# Point defects in crystals that contain carbon: density of states near the Fermi level and change in volume per atom

The table lists 16 point defects in crystals that contain carbon with their density of states near the Fermi level and change in volume per atom. We calculate all values with PBE in the unnamed plane-wave code.

| crystal | crystal structure | defect | DOS within 0.4 eV of the Fermi level (states/eV per atom) | change in volume (%) |
|---|---|---|---|---|
| NbMo2CN2 | P3m1 | B-doped, cell of 24 atoms | 0.28 | 0.66 |
| LuNi2B2C | I4/mmm | Mn-doped, cell of 30 atoms | 0.28 | 0.14 |
| In2CO | P3m1 | N-doped, cell of 36 atoms | 0.18 | -0.28 |
| Ti3WC2 | Ima2 | N-doped, cell of 24 atoms | 0.66 | -0.67 |
| HfTa3C4 | Pm-3m | O-doped, cell of 32 atoms | 0.31 | 0.26 |
| Si6GeC5 | Cm | S-doped, cell of 36 atoms | 0.15 | 3.66 |
| TaVC2 | P4/mmm | W-doped, cell of 32 atoms | 0.52 | -0.60 |
| Zr2Ta5C7 | R-3m | P-doped, cell of 42 atoms | 0.30 | 2.28 |
| ZrHfAl4C5 | R3m | Cl-doped, cell of 33 atoms | 0.11 | 3.04 |
| Si8GeC7 | Pm | B-doped, cell of 32 atoms | 0.01 | -2.32 |
| Hf2CN | C2/m | Cl-doped, cell of 32 atoms | 0.26 | 2.62 |
| Si3Ge2C | Cm | Al-doped, cell of 36 atoms | 0.09 | 0.15 |
| NbSiC2 | Cm | 12.5% Sb, +1.2% biaxial strain in the (11-20) plane | 0.32 | 1.27 |
| Ta3CN2 | Amm2 | Bi-doped, cell of 36 atoms | 0.27 | 3.25 |
| Ti6CN5 | Cmmm | Mo-doped, cell of 24 atoms | 0.40 | 0.41 |
| Si2GeC | Pmc2_1 | 25% P | 0.18 | -1.35 |

N-doped Ti3WC2 has the highest density of states near the Fermi level in the table, at 0.66 states/eV per atom. B-doped Si8GeC7 has the lowest, at 0.01 states/eV per atom. Compare the change in volume per atom with the density of states near the Fermi level. No clear trend links them in this set. The 4 crystals that contain germanium have a mean density of states near the Fermi level of 0.11 states/eV per atom. The others have a mean of 0.32 states/eV per atom.